Here we report calculated minimum direct gap and density for 13 crystals that contain titanium. All values come from PBE+D3(BJ) calculations run in GPAW.

```
crystal,minimum direct gap (eV),density (g/cm³)
TiSb2H2O6 (P-3m1),2.453,4.062
ZrHfTiS6 (R3),0.898,4.596
HfTiI8 (C2),1.038,5.474
ZrTiSeS5 (Pm),0.657,4.019
TiCl4 (C2/c),2.427,2.579
TiZnCl2O2 (Pmm2),2.233,3.588
ZrHf2TiS8 (P2/m),0.330,5.013
TiSn4S10 (C2/m),0.657,4.304
TiSnN2Cl2 (Pmm2),1.456,4.089
HfTiCl8 (P2),2.394,3.253
TiMoN2F4 (Amm2),1.727,3.436
TiSn4SeS9 (P3m1),0.320,4.500
ZrTiN2Cl2 (P2/m),1.635,4.138
```

Broadly, where the density is higher, the minimum direct gap is smaller. Compare TiSb2H2O6 and TiMoN2F4. TiSb2H2O6 has the higher density, 4.062 g/cm³ against 3.436 g/cm³, yet the minimum direct gap of TiSb2H2O6, at 2.453 eV, is larger than the 1.727 eV of TiMoN2F4.

Another case runs against the tendency as well. Although the density of HfTiI8 (5.474 g/cm³) is higher than that of TiSn4SeS9 (4.500 g/cm³), the minimum direct gap of HfTiI8 is larger than that of TiSn4SeS9, with 1.038 eV against 0.320 eV. TiSb2H2O6 and ZrTiSeS5 have almost the same density (4.062 g/cm³ and 4.019 g/cm³) but a clearly different minimum direct gap: 2.453 eV against 0.657 eV.

Whether all of these crystals can actually be made is not something these calculations can answer, and some of them are purely hypothetical.